### Table of defect formation energy, outward shift of the neighbours and gap between filled and empty levels for point defects in crystals that contain sulfur

For 13 point defects in crystals that contain sulfur, the table gives the defect formation energy, outward shift of the neighbours and gap between filled and empty levels as calculated with r2SCAN in VASP.

```
crystal,crystal structure,defect,defect formation energy (eV),mean outward shift of neighbours (Å),gap between filled and empty levels (eV)
MgZnCd4S6,P3m1,"S vacancy (site 2 of 6), cell of 35 atoms",2.9,-0.45,2.1
Zn2TeS,R3m,"S-on-Te antisite, cell of 28 atoms",-1.0,-0.22,1.0
Ga2NiS4,–,"Ga vacancy, sheet, cell of 27 atoms",4.1,-0.22,0.0
Ge3SnSe3S,R3m,"Se vacancy (site 2 of 3), cell of 31 atoms",2.4,-0.13,0.0
BiSI,Pnma,"I vacancy, cell of 23 atoms",2.2,-0.09,0.0
Cd2SeS,R3m,"S-on-Se antisite (site 2 of 2), cell of 32 atoms",-0.1,-0.08,1.1
CuBS2,I-42d,"Cu vacancy, cell of 31 atoms",0.6,-0.08,0.0
Pb4Te2SeS,Pmm2,"S-on-Se antisite, cell of 32 atoms",0.1,-0.05,0.7
Sn4Se3S5,R3m,"S-on-Se antisite, cell of 24 atoms",-0.1,-0.01,1.0
ZrSnS4,Pc,"S-on-Sn antisite, cell of 24 atoms",2.5,0.01,0.9
Mg2BeSeS2,P3m1,"Se-on-S antisite (next to 3 Be and 1 Mg), cell of 24 atoms",0.1,0.08,3.1
Zn5TeSeS3,Imm2,"Se-on-S antisite (site 2 of 3), cell of 30 atoms",0.3,0.09,1.7
MgIn2S4,spinel,"In vacancy, cell of 27 atoms",5.1,0.20,0.0
```

The largest outward shift of the neighbours in the table belongs to the In vacancy in MgIn2S4, the smallest outward shift of the neighbours to the S vacancy in MgZnCd4S6. The gap between filled and empty levels does not follow the outward shift of the neighbours in any recognisable way within this table. A mean outward shift of the neighbours of −0.19 Å is found for the 3 crystals that contain zinc, compared with −0.04 Å for the rest. Energies of the neutral defects are referred to the pure elements, with which the atoms are exchanged.